**A table of outward shift of the neighbours and maximum shift of a host atom for niobium vacancies**

To get a feel for how such data can be read, we start from a table of 14 niobium vacancies. Their outward shift of the neighbours and maximum shift of a host atom were calculated with PBEsol in the unnamed plane-wave code.

```
crystal	crystal structure	defect	mean outward shift of neighbours (Å)	max. shift of a host atom (Å)
NbWTe4	–	Nb vacancy, sheet, cell of 35 atoms	-0.3	0.38
TiNbCo4	F-43m	Nb vacancy, cell of 23 atoms	-0.1	0.35
Nb7Ru	I4/mmm	Nb vacancy (site 1 of 3), cell of 31 atoms	0.0	0.05
Nb3S4	P6_3/m	Nb vacancy, cell of 27 atoms	0.0	0.15
Nb	I4/mmm	Nb vacancy, +1.5% biaxial strain in the (001) plane, cell of 31 atoms	0.0	0.13
Nb3CrS6	P6_322	Nb vacancy (site 1 of 2), cell of 39 atoms	0.0	0.11
TaNbC2	Pmma	Nb vacancy, cell of 31 atoms	0.0	0.08
Ti3Nb2CN4	Cm	Nb vacancy (next to 2 C and 4 N), cell of 29 atoms	0.0	0.12
Nb2C	CdI2 type	Nb vacancy, −1% biaxial strain in the (0001) plane, cell of 26 atoms	0.1	0.06
TaNb3VN5	P3m1	Nb vacancy (site 1 of 3), cell of 39 atoms	0.1	0.15
HfTaNbC3	Imm2	Nb vacancy, cell of 29 atoms	0.1	0.11
TaNb4N5	P-6m2	Nb vacancy (site 1 of 2), cell of 39 atoms	0.1	0.16
Ta3Nb4VN8	Cm	Nb vacancy (site 3 of 4), cell of 31 atoms	0.1	0.14
YNbO4	P2/c	Nb vacancy, cell of 23 atoms	0.2	0.66
```

Of all the crystals listed, the Nb vacancy in YNbO4 has the largest maximum shift of a host atom (0.66 Å) and the Nb vacancy in Nb7Ru the smallest (0.05 Å). The outward shift of the neighbours and the maximum shift of a host atom do not seem to follow each other in any clear way for the crystals listed.